### Calculated Fermi velocities for crystals of space group P-6m2

Using VASP at the rSCAN level, we have calculated the Fermi velocities of 8 crystals of space group P-6m2, and the table below sets them side by side. Before these calculations were made, the crystal structures had been relaxed with a different method, PBEsol. The mean atomic mass in the table is not a result of the calculations but follows directly from the formula.

| crystal | mean Fermi velocity (×10⁵ m/s) | mean atomic mass (u) |
|---|---|---|
| ZrWN2 | 6.44 | 75.8 |
| ZrMoN2 | 2.74 | 53.8 |
| TaNbC2 | 6.24 | 74.5 |
| CuAgN | 5.46 | 61.8 |
| CrMoN2 | 2.56 | 44.0 |
| Co3Cu | 3.05 | 60.1 |
| TiMoN2 | 2.67 | 43.0 |
| VMoN2 | 3.80 | 43.7 |

The Fermi velocity is highest for ZrWN2, where it reaches 6.44 ×10⁵ m/s, and lowest for CrMoN2, where it comes to 2.56 ×10⁵ m/s. In most cases, a crystal with a higher mean atomic mass also has a higher Fermi velocity, though this should be read as a tendency rather than a strict rule.

The tendency does not hold for ZrMoN2 and VMoN2. With a higher mean atomic mass (53.8 u against 43.7 u), ZrMoN2 still has a lower Fermi velocity (2.74 ×10⁵ m/s against 3.80 ×10⁵ m/s). Among the crystals, 4 contain molybdenum. Their Fermi velocity averages 2.94 ×10⁵ m/s, and that of the others averages 5.30 ×10⁵ m/s.